**The formation energy and mean nearest-neighbour distance of crystals that contain selenium, as calculated**

The table lists formation energy and mean nearest-neighbour distance for 10 crystals that contain selenium. I calculated every value with PET-OMat-S, running UPET.

```
crystal     structure  formation energy (eV/atom)  mean nearest-neighbour distance (Å)
NaY3TeSeS3        P-6                       -1.40                                2.644
Mg3Zn3Se5S         Cm                       -0.98                                2.479
Mg4Te3Se        P-6m2                       -0.90                                2.924
Nb2Pd3Se8        Pbam                       -0.63                                2.495
Cd2PbSe2S        Imm2                       -0.53                                2.663
Cd3HgSe2S2         Cm                       -0.51                                2.615
GaSe             Pnnm                       -0.50                                2.491
Sn4TeSe3         Cmmm                       -0.39                                3.042
CrAgSe2          R-3m                       -0.30                                2.655
Hg2SeS           P3m1                       -0.15                                2.629
```

As far as this table goes, knowing the formation energy tells you little about the mean nearest-neighbour distance. Of all the crystals here, Hg2SeS has the highest formation energy (-0.15 eV/atom) and NaY3TeSeS3 the lowest (-1.40 eV/atom).